**Crystals of space group Pm, calculated lattice parameter b and volume per atom**

The lattice parameter b and volume per atom given here for 7 crystals of space group Pm were calculated, with RPBE as the method and GPAW as the code.

```
crystal         b (Å)  volume per atom (Å³)
AlInSbAs       4.4064                 30.41
Sc2AlBP4       3.8304                 20.11
Al2GaInSb2As2  4.3419                 29.07
Al4SbAs2P      4.1284                 24.89
ScAlGaBP4      3.7447                 19.77
AlGa2BP4       3.7394                 18.99
ZrHfTi2Si4     3.7414                 16.60
```

The largest lattice parameter b belongs to AlInSbAs, at 4.4064 Å. The smallest belongs to AlGa2BP4, at 3.7394 Å. In most cases, the crystal with the larger volume per atom also has the larger lattice parameter b. An example that does not fit is AlGa2BP4, whose volume per atom (18.99 Å³) is larger than that of ZrHfTi2Si4 (16.60 Å³), although its lattice parameter b (3.7394 Å) is smaller than that of ZrHfTi2Si4 (3.7414 Å). For the 3 entries that contain antimony, the lattice parameter b averages 4.2922 Å. The remaining entries average 3.7640 Å.